**Calculated Debye temperature, mean nearest-neighbour distance, longitudinal speed of sound and elastic constant C12 of crystals with the rock-salt structure**

CP2K calculations with optB88-vdW gave the Debye temperature, mean nearest-neighbour distance, longitudinal speed of sound and elastic constant C12 of the 13 crystals with the rock-salt structure tabulated below.

| crystal | elastic Debye temperature (K) | mean nearest-neighbour distance (Å) | longitudinal speed of sound (km/s) | C12 (GPa) |
|---|---|---|---|---|
| PbSe | 197.29 | 3.141 | 3.26 | 11.82 |
| LaS | 290.56 | 2.949 | 4.92 | 24.68 |
| InN | 480.38 | 2.368 | 5.92 | 106.53 |
| HfB | 391.44 | 2.417 | 5.13 | 59.59 |
| TiC | 925.85 | 2.169 | 10.09 | 122.13 |
| MgS | 603.61 | 2.621 | 7.73 | 35.73 |
| NbN | 593.97 | 2.222 | 7.67 | 132.82 |
| CaS | 470.59 | 2.850 | 6.76 | 23.12 |
| TiB | 647.43 | 2.268 | 8.21 | 56.81 |
| TaSi | 346.37 | 2.580 | 5.02 | 44.97 |
| TaN | 417.03 | 2.201 | 5.64 | 138.78 |
| ZnS | 404.36 | 2.560 | 5.59 | 61.45 |
| CdSe | 242.76 | 2.883 | 3.90 | 37.51 |

As a rule, the elastic constant C12 is lower where the mean nearest-neighbour distance is larger. ZnS is an exception: its mean nearest-neighbour distance is larger than that of TiB (2.560 Å against 2.268 Å), yet its elastic constant C12 is higher (61.45 GPa against 56.81 GPa). Of these crystals, PbSe has the largest mean nearest-neighbour distance, at 3.141 Å, and TiC the smallest mean nearest-neighbour distance, at 2.169 Å.